The following table gives the formation energy and density of states near the Fermi level for 8 crystals that contain bismuth. Every entry is the result of an r2SCAN+D3(BJ) calculation performed with VASP.

```
crystal           formation energy (eV/atom)  DOS within 0.2 eV of the Fermi level (states/eV per atom)
BiI (CsCl type)                       0.1371                                                      0.828
Mg2CdBi2 (P-3m1)                     −0.1200                                                      0.202
PdBi2 (I4/mmm)                       −0.1643                                                      0.413
PdBi2 (C2/m)                         −0.2059                                                      0.346
AuBiH4 (Cmmm)                         0.4819                                                      0.217
NbSi2Bi (P6_3mc)                      0.6979                                                      0.422
Ga2CdBi2 (Cmmm)                       0.2174                                                      0.462
BiI (rock salt)                       0.1538                                                      0.819
```

No crystal in the table exceeds NbSi2Bi in formation energy (0.6979 eV/atom), and none falls below PdBi2 (C2/m) (−0.2059 eV/atom). I have looked for a pattern linking density of states near the Fermi level and formation energy in these data and found none that is clear.